This table gives calculated distance to the site's neighbours and change in volume per atom of 10 point defects in crystals that contain arsenic. The calculations were done with r2SCAN in VASP 6.6.1.

<table>
<tr><th>crystal</th><th>crystal structure</th><th>defect</th><th>mean distance to neighbours (Å)</th><th>change in volume (%)</th></tr>
<tr><td>Al2GaAs3</td><td>P3m1</td><td>Ge-doped, cell of 24 atoms</td><td>2.4576</td><td>0.308</td></tr>
<tr><td>Al4BAs5</td><td>R3m</td><td>Ti-doped, cell of 30 atoms</td><td>2.4803</td><td>0.822</td></tr>
<tr><td>Al3As2P</td><td>Imm2</td><td>Ge-doped, cell of 30 atoms</td><td>2.4961</td><td>0.592</td></tr>
<tr><td>MoAs</td><td>I4_1md</td><td>25% P, +0.5% biaxial strain in the (001) plane</td><td>2.5098</td><td>-1.878</td></tr>
<tr><td>AlGa2AsP2</td><td>P3m1</td><td>Mg-doped, cell of 24 atoms</td><td>2.5222</td><td>1.129</td></tr>
<tr><td>AlGaBiAs</td><td>I2_12_12_1</td><td>25% Si, +2% biaxial strain in the (001) plane</td><td>2.5815</td><td>-0.504</td></tr>
<tr><td>In6As3P2N</td><td>P3m1</td><td>16.7% Ge</td><td>2.6622</td><td>-0.007</td></tr>
<tr><td>AlGaIn2As4</td><td>R3m</td><td>Sn-doped, cell of 32 atoms</td><td>2.6774</td><td>2.309</td></tr>
<tr><td>Ga4B2Sb3As3</td><td>P3m1</td><td>8.33% Sn</td><td>2.6919</td><td>2.070</td></tr>
<tr><td>K4CdAs2</td><td>R-3m</td><td>Ba-doped, cell of 28 atoms</td><td>3.7661</td><td>-0.267</td></tr>
</table>

Change in volume per atom and distance to the site's neighbours do not appear to be linked in any clear way here. No crystal in the table exceeds the change in volume per atom of Sn-doped AlGaIn2As4, 2.309 %, and none falls below that of MoAs with 25% P, -1.878 %.